# Crystals that contain lithium: elastic constant C11, volume per atom and Young's modulus

This entry collects elastic constant C11, volume per atom and Young's modulus for 14 crystals that contain lithium. None of the values is measured: I calculated all of them in UPET 0.3.1 with PET-OMat-S.

```
crystal        structure  C11 (GPa)  volume per atom (Å³)  Young's modulus (GPa)
LiMg           CsCl type       33.9                  20.1                  38.78
CaLi9Co2          P6/mmm       40.3                  17.7                  23.84
NaLiCl2           P4/mmm       49.5                  20.4                  41.68
Li2Zn             P6/mmm       52.2                  15.2                  42.85
Li4Pt              Im-3m       54.9                  19.6                  38.27
LiAgSe      half-Heusler       57.8                  20.6                  27.13
Li2MgGe2Pb           R3m       68.0                  22.4                  51.84
LiFeAsO4             I-4       72.4                  13.9                  43.02
LiLu4ScS8          F-43m       76.5                  23.8                  51.71
LiBeBi            P4/nmm       77.7                  19.0                  41.11
LiAlAg2          Heusler       94.0                  15.9                  88.98
Li2TiCoAs2         P-4m2      102.0                  16.0                  73.92
LiScCoH5          P4/nmm      112.1                   8.3                  86.06
LiNi2Si          Heusler      182.2                  10.6                 155.62
```

I see a general tendency for the Young's modulus to be higher in crystals whose elastic constant C11 is higher. The tendency does not hold for LiAgSe and NaLiCl2: with 57.8 GPa the elastic constant C11 of LiAgSe is higher than the 49.5 GPa of NaLiCl2, while the Young's modulus of LiAgSe, 27.13 GPa, is lower than that of NaLiCl2, 41.68 GPa. The highest elastic constant C11 in the table belongs to LiNi2Si (182.2 GPa), the lowest to LiMg (33.9 GPa).